# Results for point defects in crystals that contain nitrogen: maximum gap near the Fermi level and maximum shift of a host atom

So far I have finished 11 point defects in crystals that contain nitrogen. The table shows their maximum gap near the Fermi level and maximum shift of a host atom, all calculated with PBE in VASP.

| crystal | crystal structure | defect | max. gap near the Fermi level (eV) | max. shift of a host atom (Å) |
|---|---|---|---|---|
| Sc4In3N7 | R-3m | N vacancy (site 1 of 4), cell of 41 atoms | 0.34 | 0.1 |
| Si3N4 | P31c | Si vacancy (site 1 of 2), cell of 27 atoms | 2.77 | 1.1 |
| SiGe5N8 | I-4 | O interstitial, cell of 29 atoms | 1.69 | 0.6 |
| AlBN2 | R3m | B vacancy, cell of 27 atoms | 2.16 | 0.5 |
| AlGa2N3 | P3m1 | Al vacancy (site 2 of 2), cell of 35 atoms | 1.34 | 0.3 |
| ScGaN2 | Cm | O interstitial, +1% biaxial strain in the (11-20) plane, cell of 33 atoms | 1.85 | 0.6 |
| Si3Ge2SnN8 | C2 | Ge vacancy, cell of 27 atoms | 1.27 | 0.4 |
| Y2ScAlN4 | P2/m | Al-on-Y antisite (site 1 of 2), cell of 32 atoms | 0.58 | 0.2 |
| YAl2InN4 | P3m1 | Al interstitial, cell of 33 atoms | 0.89 | 0.2 |
| Ge3N4 | P31c | N vacancy (site 3 of 4), cell of 27 atoms | 1.36 | 0.1 |
| AlN | rock salt | O interstitial, cell of 33 atoms | 4.35 | 0.6 |

I find the largest maximum gap near the Fermi level for the O interstitial in AlN, at 4.35 eV, and the smallest maximum gap near the Fermi level for the N vacancy in Sc4In3N7, at 0.34 eV. I see a general tendency for a larger maximum gap near the Fermi level to go with a larger maximum shift of a host atom. The trend fails for the B vacancy in AlBN2 and the O interstitial in SiGe5N8. The B vacancy in AlBN2 leads in maximum gap near the Fermi level, 2.16 eV to 1.69 eV, and yet its maximum shift of a host atom of 0.5 Å is smaller than the 0.6 Å of the O interstitial in SiGe5N8. For the 3 entries that contain scandium, I get a mean maximum gap near the Fermi level of 0.92 eV. The other crystals give a mean of 1.98 eV.